What follows are the calculated mean nearest-neighbour distance and work function of 10 films with (001) faces that contain silicon. The method was PBE, and the program was SIESTA.

| crystal | crystal structure | film | mean nearest-neighbour distance (Å) | work function (eV) |
|---|---|---|---|---|
| CaSi(001) | – | 10 Å, Ca at the surface | 2.75 | 3.1 |
| Ca3Sc2Si5(001) | – | 10 Å, Sc at the surface | 2.70 | 3.5 |
| Ni2PtSi3(001) | – | 8 Å, Pt at the surface | 2.32 | 4.7 |
| MgAlCuSi(001) | – | 7 Å, Si at the surface | 2.48 | 3.2 |
| NiSi(001) | Pnma | 8.3 Å | 2.30 | 4.4 |
| CoNiSiGe(001) | P2_1 | 9.2 Å | 2.35 | 4.3 |
| RuSi(001) | P2_13 | 7.0 Å | 2.44 | 4.6 |
| CoNi2Si3(001) | – | 8 Å, Co at the surface | 2.28 | 4.4 |
| CoNiSi4(001) | C2/m | 12.9 Å | 2.31 | 4.8 |
| BaSi(001) | Cmcm | 10.4 Å | 2.92 | 2.0 |

In most cases, the crystals with the larger work function show the smaller mean nearest-neighbour distance. Compare Ni2PtSi3(001) with CoNi2Si3(001). The work function is 4.7 eV for Ni2PtSi3(001) and 4.4 eV for CoNi2Si3(001). The mean nearest-neighbour distance is 2.32 Å for Ni2PtSi3(001) and 2.28 Å for CoNi2Si3(001). So Ni2PtSi3(001) has the larger work function but the larger mean nearest-neighbour distance.